The table below collects the elastic constant C11, elastic constant C12, transverse speed of sound and lattice parameter c for 11 crystals of space group R3c that contain oxygen. Every value comes from a SevenNet-0 calculation carried out in SevenNet.

```
crystal  C11 (GPa)  C12 (GPa)  transverse speed of sound (km/s)    c (Å)
ScAlO3         353      160.8                              4.89  13.3751
ZnSiO3         438      186.6                              4.68  12.5446
ScFeO3         279      145.6                              3.93  14.1246
AlInO3         326      140.5                              3.69  13.5310
CrFeO3         239      115.2                              3.62  13.8088
ScInO3         260      140.2                              3.32  14.6339
ZnSnO3         281      144.5                              3.15  14.2286
CdSnO3         267      136.2                              2.97  14.3429
GaInO3         278      140.9                              2.97  14.0494
HfZnO3         297      150.5                              2.96  14.4161
ZrFeO3         210      119.0                              2.91  14.5175
```

Of all entries, ScInO3 has the largest lattice parameter c, at 14.6339 Å, while ZnSiO3 has the smallest lattice parameter c, at 12.5446 Å. The lattice parameters c and transverse speeds of sound in the table broadly move in opposite directions, so that a crystal with a larger lattice parameter c usually has a lower transverse speed of sound. An example that runs the other way is ScInO3, whose lattice parameter c of 14.6339 Å is larger than the 14.3429 Å of CdSnO3, while its transverse speed of sound, 3.32 km/s, is higher than the 2.97 km/s found for CdSnO3. A close match in lattice parameter c does not imply a close match in transverse speed of sound, as the comparison of ScFeO3 and GaInO3 shows: their lattice parameters c are 14.1246 Å and 14.0494 Å, their transverse speeds of sound 3.93 km/s and 2.97 km/s.